This table covers 10 iridium vacancies in crystals that contain iridium. The defect formation energy, outward shift of the neighbours and maximum shift of a host atom shown for each were computed with PBE, and the runs were done in VASP.

| crystal | crystal structure | defect | defect formation energy (eV) | mean outward shift of neighbours (Å) | max. shift of a host atom (Å) |
|---|---|---|---|---|---|
| Ir | hcp | Ir vacancy, cell of 35 atoms | 1.2 | −0.043 | 0.05 |
| Ir2P | antifluorite | Ir vacancy, cell of 23 atoms | 0.7 | 0.005 | 0.06 |
| CoIr | R-3m | Ir vacancy, −1.5% biaxial strain in the (0001) plane, cell of 31 atoms | 1.8 | −0.047 | 0.06 |
| IrTe2 | Pa-3 | Ir vacancy, cell of 23 atoms | −0.8 | −0.023 | 0.09 |
| IrWO6 | P4/mmm | Ir vacancy, cell of 31 atoms | 9.5 | 0.070 | 0.10 |
| PdIr2 | I4/mmm | Ir vacancy, cell of 26 atoms | 1.5 | −0.051 | 0.12 |
| Mg2GaIr4Sb | R-3m | Ir vacancy (14-fold site), cell of 31 atoms | −0.5 | −0.043 | 0.12 |
| Al4CuIrRu2 | Pmmm | Ir vacancy, cell of 31 atoms | 1.9 | −0.103 | 0.14 |
| CuIr2S4 | spinel | Ir vacancy, cell of 27 atoms | 2.2 | 0.102 | 0.17 |
| MgAl2Ir | Heusler | Ir vacancy, cell of 31 atoms | 0.8 | −0.029 | 2.47 |

The defect formation energy is highest for the Ir vacancy in IrWO6, with 9.5 eV, and lowest for the Ir vacancy in IrTe2, with −0.8 eV. We see no clear trend linking the maximum shift of a host atom to the defect formation energy in this set. The defect energies are for neutral defects, with atoms exchanged with the pure elements.